Below are distance to the site's neighbours and change in volume per atom of 7 mercury-doped crystals that contain tin, all computed with PBEsol using the unnamed code.

```
crystal,crystal structure,defect,mean distance to neighbours (Å),change in volume (%)
CdAg2SnSeS3,Cm,"Hg-doped, cell of 32 atoms",2.58,1.464
Zn2Sn2SbAs3,C2,"Hg-doped, cell of 32 atoms",2.64,1.457
GaCu6Sn,P-6m2,"Hg-doped, cell of 48 atoms",2.72,0.875
Ga4SnSb2Te,I-42m,"Hg-doped, cell of 32 atoms",2.77,0.609
AlAgSnTe4,I-4,"Hg-doped, cell of 35 atoms",2.82,-0.700
InAg6Sn,P4/mmm,"Hg-doped, cell of 32 atoms",2.94,-0.122
CdAg5Sn2,Pmm2,"Hg-doped, cell of 32 atoms",3.02,0.238
```

Broadly, a crystal with a larger change in volume per atom has a smaller distance to the site's neighbours. An exception: Hg-doped CdAg5Sn2 has the larger change in volume per atom (0.238 % against -0.700 % for Hg-doped AlAgSnTe4) but a larger distance to the site's neighbours (3.02 Å against 2.82 Å). Averaged over the 4 crystals that contain silver, the change in volume per atom is 0.220 %. For the rest it is 0.980 %. Of all entries, Hg-doped CdAg2SnSeS3 has the largest change in volume per atom, at 1.464 %, and Hg-doped AlAgSnTe4 the smallest, at -0.700 %.